Computed density of states near the Fermi level and work function of films that contain ruthenium

For 7 films that contain ruthenium, the density of states near the Fermi level and work function were obtained from RPBE calculations carried out in SIESTA 5.4.2, and the results are compiled below. Structural relaxation was performed separately, using PBE, before the properties were computed.

| crystal | crystal structure | film | DOS within 0.2 eV of the Fermi level (states/eV per atom) | work function (eV) |
|---|---|---|---|---|
| TaNb3Ru4(010) | Cmmm | 6.0 Å | 1.2 | 3.9 |
| ZrCrRu2(110) | P4/mmm | 6.7 Å | 1.4 | 3.7 |
| Ru3Re(0001) | P6_3/mmc | 8.7 Å | 1.2 | 4.5 |
| FeCo5Ru(100) | – | 8 Å, Ru at the surface | 1.3 | 4.0 |
| Ni2RuSi6(110) | Immm | 9.5 Å | 0.4 | 4.9 |
| V2CoRuSi2(100) | Pmn2_1 | 3.7 Å | 1.0 | 4.4 |
| IrRu2(100) | Immm | 6.8 Å | 1.4 | 3.9 |

A larger work function is generally accompanied by a lower density of states near the Fermi level, although the trend is not strict. One counterexample is found in FeCo5Ru(100), whose work function is larger than that of TaNb3Ru4(010) (4.0 eV against 3.9 eV) while its density of states near the Fermi level is higher (1.3 states/eV per atom against 1.2 states/eV per atom).